Values of density and volume per atom for 9 crystals that contain nitrogen are given below. They were calculated with the unnamed code at the r2SCAN+D3(BJ)-ATM level. The atomic mass column is taken from the formula. It was not calculated.

```
crystal    structure  density (g/cm³)  volume per atom (Å³)  mean atomic mass (u)
ZrTiN2            C2            6.432                 10.79                 41.78
Te2H3C4NO        P-1            3.450                 14.72                 30.57
ZrTiN2            Cm            6.450                 10.76                 41.78
H3Se2C4NO        P-1            2.729                 13.22                 21.73
AlN        rock salt            4.167                  8.17                 20.49
ZrTiN2        P4/mmm            6.395                 10.85                 41.78
VMoN2          P-6m2            7.848                  9.25                 43.73
ZrTiN2          R-3m            6.477                 10.71                 41.78
H3C4S2NO         P-1            1.776                 12.34                 13.20
```

Crystals with a larger volume per atom mostly have a lower density. The tendency does not hold for ZrTiN2 (Cm) and AlN. Here ZrTiN2 (Cm) has the larger volume per atom, 10.76 Å³ against 8.17 Å³, but a higher density, 6.450 g/cm³ against 4.167 g/cm³. The mean atomic mass of ZrTiN2 (Cm) is 41.78 u, against 20.49 u for AlN. This explains why ZrTiN2 (Cm) is denser despite its larger volume per atom. Density is mean atomic mass over volume per atom. Another case is Te2H3C4NO compared with H3C4S2NO. Te2H3C4NO has the larger volume per atom of the two, 14.72 Å³, while H3C4S2NO has 12.34 Å³. However, the density of Te2H3C4NO is 3.450 g/cm³, which is higher than the value for H3C4S2NO, 1.776 g/cm³. Te2H3C4NO has the larger volume per atom, yet it is denser than H3C4S2NO. Its atoms are heavier on average: 30.57 u against 13.20 u. Density is the mean atomic mass divided by the volume per atom, so the heavier atoms outweigh the larger volume. Of the crystals listed, 3 contain oxygen. Their mean volume per atom is 13.43 Å³, against 10.09 Å³ for the others. The volume per atom ranges from 8.17 Å³ for AlN to 14.72 Å³ for Te2H3C4NO.